Here are 9 films with (010) faces that contain germanium together with their density of states near the Fermi level and work function. These values are calculated, not measured: the method is PBE, and the program is VASP.

```json
[
  {"crystal": "NiGe(010)", "crystal structure": "Pmmn", "film": "6.7 Å", "DOS within 0.2 eV of the Fermi level (states/eV per atom)": 0.40, "work function (eV)": 4.5},
  {"crystal": "NiPdSiGe(010)", "crystal structure": "Pmn2_1", "film": "17.1 Å", "DOS within 0.2 eV of the Fermi level (states/eV per atom)": 0.42, "work function (eV)": 4.7},
  {"crystal": "SiGeC(010)", "crystal structure": "C2/m", "film": "5.1 Å", "DOS within 0.2 eV of the Fermi level (states/eV per atom)": 0.43, "work function (eV)": 4.5},
  {"crystal": "TaW2Si2Ge(010)", "crystal structure": "–", "film": "8 Å, Ta at the surface", "DOS within 0.2 eV of the Fermi level (states/eV per atom)": 0.43, "work function (eV)": 3.5},
  {"crystal": "Nb3W3Si8Ge4(010)", "crystal structure": "–", "film": "12 Å, Ge at the surface", "DOS within 0.2 eV of the Fermi level (states/eV per atom)": 0.48, "work function (eV)": 4.4},
  {"crystal": "PtGe2(010)", "crystal structure": "Pnnm", "film": "6.3 Å", "DOS within 0.2 eV of the Fermi level (states/eV per atom)": 0.49, "work function (eV)": 4.6},
  {"crystal": "TiNbGe2(010)", "crystal structure": "Cmmm", "film": "4.8 Å", "DOS within 0.2 eV of the Fermi level (states/eV per atom)": 0.71, "work function (eV)": 3.8},
  {"crystal": "NbIrGe(010)", "crystal structure": "Pnma", "film": "5.9 Å", "DOS within 0.2 eV of the Fermi level (states/eV per atom)": 0.83, "work function (eV)": 4.6},
  {"crystal": "TiTaSiGe(010)", "crystal structure": "Cm", "film": "5.4 Å", "DOS within 0.2 eV of the Fermi level (states/eV per atom)": 0.84, "work function (eV)": 4.3}
]
```

The largest work function in the table belongs to NiPdSiGe(010) (4.7 eV). The smallest belongs to TaW2Si2Ge(010) (3.5 eV). There is no obvious tendency linking work function and density of states near the Fermi level among these crystals.